Computed exciton binding energy and refractive index at 589 nm with excitons across crystals that contain carbon

For 9 crystals that contain carbon, the exciton binding energy and refractive index at 589 nm with excitons were calculated with HSE06+BSE using VASP, and the results are given below. These calculations start from structures relaxed with another method, rVV10. The mean atomic mass requires no calculation beyond the formula itself.

\begin{tabular}{lrrrr}
\hline
crystal & structure & mean atomic mass (u) & binding energy of the lowest direct exciton (eV) & refractive index at 589 nm, with excitons \\
\hline
PbH9C3I & P2\_1/m & 27.1 & 0.9 & 2.3 \\
H3CI & P2\_1/c & 28.4 & 1.4 & 2.0 \\
SnH9C3I & P2\_1/m & 20.8 & 1.4 & 1.9 \\
GeH9C3I & P2\_1/m & 17.5 & 1.7 & 1.8 \\
H3CBr & P2\_1/c & 19.0 & 2.0 & 1.8 \\
H4CSN2 & P2\_12\_12 & 9.5 & 2.0 & 2.0 \\
H3CCl & P2\_1/c & 10.1 & 2.5 & 1.7 \\
H4CN2O & P2\_12\_12 & 7.5 & 2.9 & 1.7 \\
H3CF & P2\_1/c & 6.8 & 3.6 & 1.5 \\
\hline
\end{tabular}

The refractive index at 589 nm with excitons generally runs against the exciton binding energy: a larger exciton binding energy mostly comes with a lower refractive index at 589 nm with excitons. Compare H4CSN2 and SnH9C3I: the exciton binding energy is 2.0 eV for H4CSN2 and 1.4 eV for SnH9C3I, yet the refractive index at 589 nm with excitons of H4CSN2, 2.0, is higher than that of SnH9C3I, 1.9. The 4 crystals that contain iodine have a mean refractive index at 589 nm with excitons of 2.0, the others a mean of 1.7. These calculations do not show whether all of these crystals can be made, and some exist only on paper.